Here we have calculated the minimum direct gaps for 9 crystals that contain oxygen, using PBE0@PBE as the method and GPAW 26.7.0 as the program, and collected the results in a table. For these calculations we started from crystal structures that had been relaxed with r2SCAN. The mean atomic mass is listed only for comparison, since it can be found from the formula without any calculation.

| crystal | structure | minimum direct gap (eV) | mean atomic mass (u) |
|---|---|---|---|
| K2Zn6O7 | P4_2/mnm | 3.33 | 39 |
| Cd2Sn3O8 | C2/m | 3.54 | 55 |
| CdMoSnO6 | P312 | 4.58 | 47 |
| SnSiO4 | P-42_1m | 4.75 | 35 |
| Nb2O5 | Pbam | 5.19 | 38 |
| ZnAlGaO4 | Imma | 5.85 | 32 |
| Sr2HfSnO6 | Fm-3m | 6.54 | 57 |
| Y2TaNbO8 | P2 | 6.60 | 48 |
| SiO2 | P6_3/mmc | 7.98 | 20 |

The mean atomic mass and the minimum direct gap do not seem to follow each other in any clear way for the crystals listed. Reading down the column, we find that the minimum direct gap is largest for SiO2, at 7.98 eV, and smallest for K2Zn6O7, at 3.33 eV.